Net spin moment per atom and formation energy of crystals that contain tungsten

Calculated values, PBE in VASP: net spin moment per atom and formation energy for 11 crystals that contain tungsten, one row per crystal.

```
crystal     structure  net moment per atom (μB)  formation energy (eV/atom)
Co3W3C          Fd-3m                     0.458                       -0.01
AlCo8W3           R3m                     0.396                       -0.02
Ta3Co2WMo3         R3                     0.361                        0.09
Co6WMo         P4/mmm                     0.207                       -0.03
TaCo8NiW2        Pmm2                     0.199                       -0.12
Co2IrW2B5        Imm2                     0.103                       -0.24
Ni2W4C          Fd-3m                     0.000                       -0.09
Fe6W7B8          P2/m                     0.000                       -0.32
Hf9NiW4      P6_3/mmc                     0.000                       -0.16
AlFe2W         I4/mmm                     0.000                       -0.24
NiWP8           P-31c                     0.000                       -0.26
```

The formation energy and the net spin moment per atom tend to rise together in this table, although a few rows break the pattern. One exception is Ni2W4C: its formation energy is higher than that of Co2IrW2B5 (-0.09 eV/atom against -0.24 eV/atom), yet its net spin moment per atom is smaller (0.000 μB against 0.103 μB).